# The distance to the site's neighbours, maximum gap near the Fermi level and change in volume per atom of point defects in crystals that contain titanium

Using the unnamed code with PBE, the distance to the site's neighbours, maximum gap near the Fermi level and change in volume per atom were calculated for 9 point defects in crystals that contain titanium, and the results are gathered in the table.

| crystal | crystal structure | defect | mean distance to neighbours (Å) | max. gap near the Fermi level (eV) | change in volume (%) |
|---|---|---|---|---|---|
| TiO2 | Pnnm | 6.25% H, −1.5% biaxial strain in the (100) plane | 2.1160 | 2.19 | 0.5 |
| La2Ti2O7 | Cmc2_1 | Y-doped, cell of 44 atoms | 2.3763 | 2.97 | −1.2 |
| HfTi3O8 | Immm | 11.1% Nb | 2.0048 | 2.15 | 1.2 |
| PbTiO3 | I4/m | Bi-doped, cell of 40 atoms | 2.3302 | 2.29 | −0.9 |
| BaSrTi2O6 | P4mm | Pb-doped, cell of 40 atoms | 2.8474 | 1.83 | 1.0 |
| Mg2TiGeO6 | R3 | F-doped, cell of 40 atoms | 2.1713 | 3.18 | 1.0 |
| Ti2CoNiO6 | R3 | Fe-doped, cell of 40 atoms | 2.0878 | 0.46 | 0.1 |
| ZrTiPb2O6 | I4mm | In-doped, cell of 30 atoms | 2.3422 | 0.57 | 1.4 |
| SrTiO3 | R3m | In-doped, cell of 35 atoms | 2.1198 | 2.50 | 2.9 |

For these crystals, the change in volume per atom and the distance to the site's neighbours appear to vary independently of each other.